This entry gives change in volume per atom and maximum gap near the Fermi level for 9 point defects in crystals that contain carbon. The values come from r2SCAN calculations in VASP.

```
crystal   crystal structure                      defect  change in volume (%)  max. gap near the Fermi level (eV)
TiSiC2                 P3m1  Bi-doped, cell of 36 atoms                  2.24                                1.14
SiC                     R3m                    3.12% Ge                  2.63                                0.36
CuCSN                   R3m  Ni-doped, cell of 32 atoms                 −1.38                                1.76
ScAl3C3            P6_3/mmc  Si-doped, cell of 42 atoms                 −0.75                                0.32
MgCN2              P6_3/mmc                     5.56% B                  0.15                                4.02
Ti2Si3C5               P3m1   V-doped, cell of 30 atoms                 −0.94                                1.26
MgCdC2O6                R-3  Ca-doped, cell of 40 atoms                  4.00                                4.23
Si6GeC5                P31m                    16.7% Bi                 11.76                                0.59
C                   diamond  Al-doped, cell of 32 atoms                  5.74                                3.55
```

In this table, maximum gap near the Fermi level and change in volume per atom show no clear relation.